# Crystals that contain tellurium: mean nearest-neighbour distance and density

For 13 crystals that contain tellurium, the mean nearest-neighbour distance and density are given in the following table. The values were obtained from calculations with PET-OMat-S in UPET 0.3.1. Unlike the other values, the mean atomic mass is not a calculated result. It is taken from the formula.

```
crystal          structure  mean nearest-neighbour distance (Å)  mean atomic mass (u)  density (g/cm³)
ZrSnTe              P4/nmm                                 3.02                112.51             7.56
GePb4Te5              R-3m                                 3.21                153.94             7.59
FeTe             rock salt                                 2.72                 91.72             7.57
Hg2TeS                  Cm                                 2.68                140.21             7.33
Ge4Sn3Te7             C2/m                                 3.02                109.99             6.19
InCuTe2              P-4m2                                 2.67                108.39             5.77
Mg2Zn2Cd4Te5Se3         Pm                                 2.66                 94.00             4.95
GaInCu2Te4             I-4                                 2.64                102.75             5.75
MgHgTe2                R3m                                 2.84                120.02             5.59
Mg4Te3Se              P3m1                                 2.73                 69.87             3.57
Mg4HgTe5               I-4                                 2.83                 93.58             4.44
MgMnTe2              P-3m1                                 2.94                 83.61             5.38
Zn5Te4Se              Imm2                                 2.60                 91.63             5.37
```

In general, the density tends to be higher where the mean atomic mass is higher. This is a tendency, not a strict rule. The trend does not hold everywhere. Compared with FeTe, MgHgTe2 has a higher mean atomic mass (120.02 u against 91.72 u), but its density is lower (5.59 g/cm³ against 7.57 g/cm³). Why is MgHgTe2 less dense than FeTe when its atoms are heavier? The atoms of MgHgTe2 take up more room (35.662 Å³ compared with 20.112 Å³), and this outweighs the greater mass. A further exception is found for Mg4HgTe5 and MgMnTe2. The higher mean atomic mass is held by Mg4HgTe5 (93.58 u against 83.61 u), yet its density is lower: 4.44 g/cm³ compared with 5.38 g/cm³ for MgMnTe2. The lower density of Mg4HgTe5 may seem surprising, since its atoms are heavier than those of MgMnTe2. The reason is that each atom occupies more space, 35.005 Å³ against 25.791 Å³. If FeTe is compared with Zn5Te4Se, almost equal values of mean atomic mass are found, 91.72 u and 91.63 u. The density is clearly different, though: 7.57 g/cm³ and 5.37 g/cm³. The 5 crystals that contain magnesium have a mean density of 4.79 g/cm³. For the others, a mean of 6.64 g/cm³ is found.